Density and mean nearest-neighbour distance across crystals that contain titanium

The table below lists the density and mean nearest-neighbour distance of 14 crystals that contain titanium, all calculated with CHGNet 0.3.0 in the chgnet package.

| crystal | structure | density (g/cm³) | mean nearest-neighbour distance (Å) |
|---|---|---|---|
| ZrHfTi2Si4Ge4 | C2 | 6.4 | 2.68 |
| TiSe2 | rutile | 4.9 | 2.56 |
| TiGa5Co | P4/mmm | 7.0 | 2.54 |
| TiSO | half-Heusler | 3.9 | 2.36 |
| BaTiSO2 | P4/mmm | 5.0 | 2.30 |
| Sr2HfTiO6 | P4/mmm | 6.2 | 2.16 |
| ZrTiO4 | R-3m | 5.4 | 2.11 |
| TiTa2NbO8 | Immm | 7.4 | 2.02 |
| ZrHf2TiO8 | P-42m | 7.8 | 2.00 |
| TiTa2CrO8 | Imm2 | 7.1 | 1.99 |
| HfTi3O8 | Immm | 5.6 | 1.98 |
| CaTiO3 | Amm2 | 3.7 | 1.96 |
| Hf2TiVO8 | P2 | 6.3 | 1.95 |
| Ti3SiO8 | Cmmm | 4.2 | 1.88 |

ZrHfTi2Si4Ge4 has the largest mean nearest-neighbour distance in the table (2.68 Å), and Ti3SiO8 has the smallest mean nearest-neighbour distance (1.88 Å). Comparing the density with the mean nearest-neighbour distance across the table, there is no clear pattern. TiGa5Co and TiTa2CrO8 have nearly the same density (7.0 g/cm³ and 7.1 g/cm³), but clearly different values of mean nearest-neighbour distance: 2.54 Å and 1.99 Å.